**Electronic permittivity and Poisson's ratio for crystals that contain bromine, as calculated**

Here we collect 13 crystals that contain bromine together with their electronic permittivity and Poisson's ratio. Every value was calculated with PBEsol, using VASP.

```
crystal              electronic relative permittivity  Poisson's ratio
PbBr2 (Pnma)                                     6.29             0.35
TlBr (rock salt)                                 5.37             0.34
Ca6As3Br2Cl (P31m)                               5.27             0.40
Cs2CdPbBr6 (P4/mmm)                              4.28             0.32
Mg4AsBr3Cl2 (P-62m)                              3.92             0.35
Zn2CdBr4F2 (I4/mmm)                              3.76             0.32
CsZnBr3 (P6_3/mmc)                               3.65             0.32
K2IBrO6 (Cm)                                     3.64             0.23
LiBr (rock salt)                                 3.57             0.23
K3AgBr4 (Pm-3m)                                  3.46             0.31
Cs2IBr (Heusler)                                 3.32             0.29
CsRbIBr (I4/mmm)                                 3.27             0.28
RbBr (rock salt)                                 2.59             0.29
```

In most of the table, the Poisson's ratio grows with the electronic permittivity, so that a higher electronic permittivity tends to come with a higher Poisson's ratio. K2IBrO6 and Cs2IBr go against this. Although K2IBrO6 has the higher electronic permittivity of the two (3.64 and 3.32), its Poisson's ratio of 0.23 is lower than the 0.29 of Cs2IBr. If we take the 3 crystals that contain iodine, their Poisson's ratio averages 0.27. For the rest of the table the average is 0.32.